**Density of states near the Fermi level and Fermi velocity of crystals that contain copper**

Below are the density of states near the Fermi level and Fermi velocity of 20 crystals that contain copper. They were calculated with VASP 6.6.1, using TPSS. All structures used here had been relaxed beforehand with PBEsol. Unlike the other columns, the mean atomic mass was obtained from the formula alone.

<table>
<tr><th>crystal</th><th>mean atomic mass (u)</th><th>DOS within 0.2 eV of the Fermi level (states/eV per atom)</th><th>mean Fermi velocity (×10⁵ m/s)</th></tr>
<tr><td>VCuSeS (Pmm2)</td><td>56.38</td><td>0.27</td><td>2.82</td></tr>
<tr><td>CuAuSn2 (P-3m1)</td><td>124.48</td><td>0.32</td><td>11.52</td></tr>
<tr><td>HfAlCu2 (Heusler)</td><td>83.14</td><td>0.30</td><td>7.69</td></tr>
<tr><td>Cu2IN (C2)</td><td>67.00</td><td>0.68</td><td>3.36</td></tr>
<tr><td>Ta2CoCu (Amm2)</td><td>121.09</td><td>0.97</td><td>1.91</td></tr>
<tr><td>GaCu2Ir (Heusler)</td><td>97.26</td><td>0.44</td><td>6.91</td></tr>
<tr><td>VCuTeSe (Pmm2)</td><td>80.26</td><td>0.30</td><td>3.07</td></tr>
<tr><td>Nb2CoCu (Pm)</td><td>77.07</td><td>0.97</td><td>2.81</td></tr>
<tr><td>CuSiC (half-Heusler)</td><td>34.55</td><td>0.50</td><td>6.42</td></tr>
<tr><td>Co2NiCu (I4/mmm)</td><td>60.03</td><td>1.05</td><td>2.84</td></tr>
<tr><td>InCuPt2 (P4/mmm)</td><td>142.13</td><td>0.26</td><td>6.28</td></tr>
<tr><td>NiCuAuSn (F-43m)</td><td>109.48</td><td>0.45</td><td>7.32</td></tr>
<tr><td>VCuSeO (Pmm2)</td><td>52.36</td><td>0.52</td><td>2.93</td></tr>
<tr><td>Zr2CoCu (Pm)</td><td>76.23</td><td>0.92</td><td>2.24</td></tr>
<tr><td>Cu2PI (R-3m)</td><td>71.24</td><td>0.53</td><td>6.53</td></tr>
<tr><td>CuSbSe2 (P3m1)</td><td>85.81</td><td>0.51</td><td>3.99</td></tr>
<tr><td>Nb2CuRu (P4/mmm)</td><td>87.61</td><td>0.77</td><td>3.34</td></tr>
<tr><td>CoCu2 (CdI2 type)</td><td>62.01</td><td>0.64</td><td>4.57</td></tr>
<tr><td>Ni2Cu (I4/mmm)</td><td>60.31</td><td>1.26</td><td>2.46</td></tr>
<tr><td>Ti2CoCu (Pm)</td><td>54.55</td><td>0.93</td><td>2.35</td></tr>
</table>

The calculated density of states near the Fermi level was highest for Ni2Cu (1.26 states/eV per atom) and lowest for InCuPt2 (0.26 states/eV per atom). A higher density of states near the Fermi level generally went together with a lower Fermi velocity. One exception was Cu2PI: its density of states near the Fermi level was higher than that of VCuSeS (0.53 states/eV per atom against 0.27 states/eV per atom), yet its Fermi velocity was higher (6.53 ×10⁵ m/s against 2.82 ×10⁵ m/s). The mean density of states near the Fermi level was 0.91 states/eV per atom for the 6 crystals that contain cobalt, and 0.51 states/eV per atom for the rest.